For 12 crystals of four elements, we calculated volume per atom and maximum atomic spin moment with PBEsol, using VASP. The results are given in the following table.

| crystal | volume per atom (Å³) | max. spin moment of an atom (μB) |
|---|---|---|
| Ti4MoAs4C (P3m1) | 14.9 | 0.40 |
| HfCoWSi2 (I-4m2) | 14.8 | 0.73 |
| KVCuN2 (P-4m2) | 15.0 | 0.81 |
| Li3PdRu3O8 (R-3m) | 9.9 | 0.90 |
| RbKVF6 (F-43m) | 20.3 | 0.95 |
| Ta4CrW3N8 (P3m1) | 10.2 | 2.27 |
| Zn4CdFeAu2 (R-3m) | 15.0 | 2.41 |
| Fe2Co3Ni2Pt (Fmm2) | 11.2 | 2.60 |
| FeCoPtMo (P4/nmm) | 12.9 | 2.62 |
| CrPb2TeSe2 (P3m1) | 25.5 | 3.10 |
| NaHf2FeO6 (I-42m) | 12.0 | 3.91 |
| Ti2MnPbO6 (P4/mmm) | 11.5 | 4.54 |

No clear connection between the maximum atomic spin moment and the volume per atom can be seen in these data. Of all entries, Li3PdRu3O8 shows the smallest volume per atom, 9.9 Å³, and CrPb2TeSe2 the largest, 25.5 Å³.

These calculations say nothing about whether all of the crystals can be made, and some of them have so far been described only on paper.